# Formation energies for crystals that contain bismuth

The table lists the formation energies of 16 crystals that contain bismuth, calculated with MACE-MPA-0 in MACE. Mean atomic masses follow from the formulas, not from the calculations.

| crystal | structure | mean atomic mass (u) | formation energy (eV/atom) |
|---|---|---|---|
| PtBiTe | P2_13 | 177 | -0.368 |
| BaAgBi | P6_3/mmc | 151 | -0.666 |
| InGeBiTe4 | I-4m2 | 130 | -0.122 |
| NaAg4Bi2 | R-3m | 125 | -0.053 |
| Bi2SeO2 | I4/mmm | 106 | -1.103 |
| FeMoBiP | P3m1 | 98 | -0.009 |
| AgPt2BiO4 | I4/mmm | 96 | -0.525 |
| Ca4BiAs | I4mm | 74 | -0.822 |
| YBiO3 | P-3m1 | 69 | -2.470 |
| Y2BiSbO7 | Imma | 56 | -2.536 |
| K2BiSbO6 | R3 | 50 | -1.564 |
| ScGa2BiO6 | R3 | 49 | -2.192 |
| KGe2BiO6 | I-42m | 49 | -1.557 |
| Li4Sc2BiSbS8 | P-1 | 44 | -1.234 |
| NbSi2BiO8 | I-4m2 | 41 | -2.436 |
| ScAl2BiO6 | P4/mmm | 40 | -2.572 |

The formation energy ranges from -2.572 eV/atom for ScAl2BiO6 to -0.009 eV/atom for FeMoBiP. Mean atomic mass and formation energy tend to rise together: a higher mean atomic mass mostly means a higher formation energy. YBiO3 is an exception: its mean atomic mass is higher than that of Li4Sc2BiSbS8 (69 u against 44 u), yet its formation energy is lower (-2.470 eV/atom against -1.234 eV/atom). The same reversal holds for BaAgBi relative to FeMoBiP: a higher mean atomic mass (151 u against 98 u) together with a lower formation energy (-0.666 eV/atom against -0.009 eV/atom).